## Crystals of three elements: maximum atomic spin moments

For this report I calculated the maximum atomic spin moments of 11 crystals of three elements, using LDA in PySCF 2.15.1, and the results are gathered in the table below. Before these calculations, the structures were relaxed using a different method, PBEsol. The mean atomic mass was not calculated but simply worked out from each formula.

| crystal | structure | mean atomic mass (u) | max. spin moment of an atom (μB) |
|---|---|---|---|
| Li2VSe2 | P-4m2 | 44.55 | 3.00 |
| MnAlGe | P4/nmm | 51.52 | 2.02 |
| BiFeO3 | R3c | 62.56 | 3.09 |
| Cr2CuSe4 | spinel | 69.06 | 3.16 |
| Mn3Zn2Au | P-3m1 | 82.09 | 3.70 |
| Nd2TeS2 | P-3m1 | 96.04 | 3.46 |
| ErRh3C | Pm-3m | 97.60 | 2.81 |
| GdYGe2 | Amm2 | 97.85 | 7.26 |
| TbGaAs | P-6m2 | 101.19 | 6.42 |
| EuZnSb | P6_3/mmc | 113.03 | 7.15 |
| EuPdSb | P6_3/mmc | 126.71 | 6.89 |

In most cases a larger maximum atomic spin moment goes with a higher mean atomic mass. Cr2CuSe4 and ErRh3C are a case where the tendency fails, since Cr2CuSe4 has the larger maximum atomic spin moment (3.16 μB compared with 2.81 μB) but a mean atomic mass that is lower (69.06 u compared with 97.60 u). GdYGe2 comes out with the largest maximum atomic spin moment in the table, 7.26 μB, whilst MnAlGe has the smallest maximum atomic spin moment, 2.02 μB.